**Crystals that contain oxygen: band gaps**

This table brings together 20 crystals that contain oxygen and their band gaps. The numbers come from rSCAN calculations run in VASP. Before these calculations, all structures were relaxed with PBEsol. Unlike the other columns, the mean atomic mass needs no calculation: it comes straight from the formula.

```
crystal                    mean atomic mass (u)  band gap (eV)
LiAlO2 (R-3m)                             16.48            7.3
SiO2 (P6_3/mmc)                           20.03            6.0
YScAl2O6 (P-3m1)                          28.38            4.7
Hf2SnO6 (C222)                            63.52            4.2
BaSrZr2O6 (Imm2)                          50.34            4.0
LuGa3O6 (Cm)                              48.01            2.9
BaTeO3 (P2_1/m)                           62.59            2.8
BaSrZrTiO6 (Pmmm)                         46.00            2.7
LaTaO4 (P-4m2)                            63.98            2.4
HfSn3O8 (P2/m)                            55.22            2.3
CeSnO4 (C2/c)                             53.80            2.1
BaCu2O2 (I4_1/amd)                        59.28            1.6
MgZn4CdO6 (C2)                            41.19            1.2
La2ZnNiO6 (R-3)                           49.79            1.2
Mg2Ni3O8 (P6_3mc)                         27.13            0.6
Sr3V2O7 (I4/mmm)                          39.73            0.0
Pb2BiAsO6 (P4/mmm)                        79.43            0.0
AgPt2BiO4 (I4/mmm)                        96.38            0.0
BaSrMn2O6 (P4/mmm)                        43.08            0.0
CaRuO3 (cubic perovskite)                 37.83            0.0
```

The band gap does not follow the mean atomic mass in any obvious way across this set of crystals.